Using PBE+D3(BJ) in VASP, Poisson's ratio and volume per atom were calculated for 10 crystals that contain sulfur, and the table gives the results. Mean atomic masses are taken from the formula and are not results of the calculations.

| crystal | Poisson's ratio | mean atomic mass (u) | volume per atom (Å³) |
|---|---|---|---|
| HfSeS (P3m1) | 0.211 | 97 | 22.86 |
| GaIn3S4 (Pm) | 0.255 | 68 | 24.89 |
| WMoSe2S2 (P3m1) | 0.199 | 84 | 18.49 |
| Re2Se3S (P-3m1) | 0.197 | 107 | 18.40 |
| GeS2 (Pa-3) | 0.382 | 46 | 17.69 |
| HfSeS (P2_1/m) | 0.207 | 97 | 23.02 |
| ZrPtS4 (P2/m) | 0.245 | 69 | 19.68 |
| Al4Te2SeS (Pm) | 0.263 | 59 | 26.72 |
| WTeS (P6_3mc) | 0.182 | 114 | 20.41 |
| Sb4Te2Se3S (Pm) | 0.236 | 101 | 27.40 |

At the top of the range, GeS2 reaches a Poisson's ratio of 0.382. At the bottom stands WTeS with 0.182. The mean atomic mass and the Poisson's ratio tend to move in opposite directions: a crystal whose mean atomic mass is higher usually has a lower Poisson's ratio. Compare Sb4Te2Se3S with WMoSe2S2: Sb4Te2Se3S has the higher mean atomic mass, 101 u against 84 u, and still its Poisson's ratio (0.236) is higher than that of WMoSe2S2 (0.199).